Here, 7 crystals of two elements are listed with their volume per atom and formation energy. Each value was computed with LDA in GPAW 26.7.0.

| crystal | volume per atom (Å³) | formation energy (eV/atom) |
|---|---|---|
| TaS2 (R-3m) | 18.48 | -1.2105 |
| GaS (R-3m) | 20.83 | -0.7199 |
| HgS (P6_3/mmc) | 23.94 | -0.1960 |
| Si3Ge5 (P-43m) | 21.27 | 0.0168 |
| Ga4Ge (R-3m) | 22.59 | 0.1419 |
| SiGe (I-4m2) | 16.38 | 0.2377 |
| TiGe (zinc blende) | 23.04 | 0.4825 |

- The highest formation energy in the table belongs to TiGe (0.4825 eV/atom). The lowest formation energy belongs to TaS2 (-1.2105 eV/atom).
- Knowing the volume per atom of a crystal in this table does not help much to guess its formation energy.
- The 3 crystals that contain sulfur have a mean formation energy of -0.7088 eV/atom. The other crystals have a mean formation energy of 0.2197 eV/atom.